Each row is one of 10 point defects in crystals that contain zirconium. The maximum shift of a host atom and density of states near the Fermi level come from calculations with PBEsol. The program was Quantum ESPRESSO 7.5.

```
crystal,crystal structure,defect,max. shift of a host atom (Å),DOS within 0.4 eV of the Fermi level (states/eV per atom)
ZrN,rock salt,"B interstitial, cell of 33 atoms",1.483,0.3
Zr3CN,R32,"Zr interstitial, cell of 31 atoms",1.141,0.5
ZrNi2,cubic Laves,"Ni-on-Zr antisite, cell of 24 atoms",0.331,0.9
ZrZn2,cubic Laves,"Zn-on-Zr antisite, cell of 24 atoms",0.131,0.8
Zr2HfCN2,P3m1,"Zr vacancy (next to 6 N), cell of 23 atoms",0.105,0.2
ZrHfTi2N4,Pmmm,"Zr vacancy, cell of 31 atoms",0.096,0.4
Zr2CuSe4,spinel,"Cu-on-Se antisite, cell of 28 atoms",0.090,0.4
Zr3TiC4,Pm-3m,"Zr vacancy, cell of 31 atoms",0.087,0.3
ZrNbC2,R-3m,"Zr vacancy, cell of 27 atoms",0.080,0.3
Zr3N2,R-3c,"N vacancy, cell of 29 atoms",0.058,0.6
```

The largest maximum shift of a host atom belongs to the B interstitial in ZrN, with 1.483 Å. The smallest maximum shift of a host atom belongs to the N vacancy in Zr3N2, with 0.058 Å. Sorting by maximum shift of a host atom does not sort by density of states near the Fermi level. In this set they seem unrelated.